Maximum atomic spin moment, change in volume per atom and distance to the site's neighbours for a set of point defects in crystals that contain sulfur

The table below gives the maximum atomic spin moment, change in volume per atom and distance to the site's neighbours of 8 point defects in crystals that contain sulfur, calculated with PBEsol in Quantum ESPRESSO.

| crystal | crystal structure | defect | max. spin moment of an atom (μB) | change in volume (%) | mean distance to neighbours (Å) |
|---|---|---|---|---|---|
| LiCSN | P6_3mc | 25% O | 0.15 | -1.4 | 1.2166 |
| VMnCS | P3m1 | 25% N | 2.03 | -0.2 | 2.1012 |
| TaCu3S4 | P-43m | Co-doped, cell of 32 atoms | 1.55 | -0.3 | 2.2521 |
| NaCrS2 | R-3m | Co-doped, cell of 28 atoms | 2.67 | -1.4 | 2.2935 |
| Cr2HgS4 | spinel | Sb-doped, cell of 28 atoms | 2.62 | 1.5 | 2.5779 |
| MnS | rock salt | Cd-doped, cell of 32 atoms | 3.78 | 3.1 | 2.5949 |
| CaS | rock salt | 6.25% P | 0.41 | 0.6 | 2.8482 |
| Cs2CrS2 | Ibam | 25% Br | 3.38 | 8.3 | 3.1311 |

The distance to the site's neighbours and the change in volume per atom tend to rise together: crystals with a larger distance to the site's neighbours mostly show a larger change in volume per atom. This does not hold for Co-doped NaCrS2 and VMnCS with 25% N. The distance to the site's neighbours of Co-doped NaCrS2 is larger, at 2.2935 Å against 2.1012 Å, but its change in volume per atom is smaller, at -1.4 % against -0.2 %.